# Computed density of states near the Fermi level, surface energy, work function and mean nearest-neighbour distance for a set of films with (100) faces

Below are 7 films with (100) faces. For each one, unnamed-code calculations at the r2SCAN level give the density of states near the Fermi level, surface energy, work function and mean nearest-neighbour distance shown.

```
crystal	crystal structure	film	DOS within 0.2 eV of the Fermi level (states/eV per atom)	surface energy (J/m²)	work function (eV)	mean nearest-neighbour distance (Å)
CaNiGe(100)	P4/nmm	8.3 Å	0.7	0.954	3.3	2.498
Nb8In(100)	I4/mmm	19.7 Å	1.0	2.595	3.9	2.793
ZrCoBC(100)	P4/nmm	8.4 Å	0.5	3.028	4.3	1.823
Ti2NiIrGe2(100)	Pmn2_1	3.9 Å	0.8	1.935	4.6	2.429
Si2GeSnC2(100)	Imm2	4.7 Å	0.3	1.749	4.7	1.998
TaNb3S8(100)	Cmmm	12.7 Å	0.6	0.411	5.1	2.383
VO2(100)	Pnma	13.9 Å	0.3	0.503	5.9	1.824
```

Sort the table by density of states near the Fermi level, and the mean nearest-neighbour distance mostly increases along with it. ZrCoBC(100) and Si2GeSnC2(100) go against the tendency. The density of states near the Fermi level of ZrCoBC(100) is higher (0.5 states/eV per atom, compared with 0.3 states/eV per atom), and still its mean nearest-neighbour distance is smaller: 1.823 Å compared with 1.998 Å.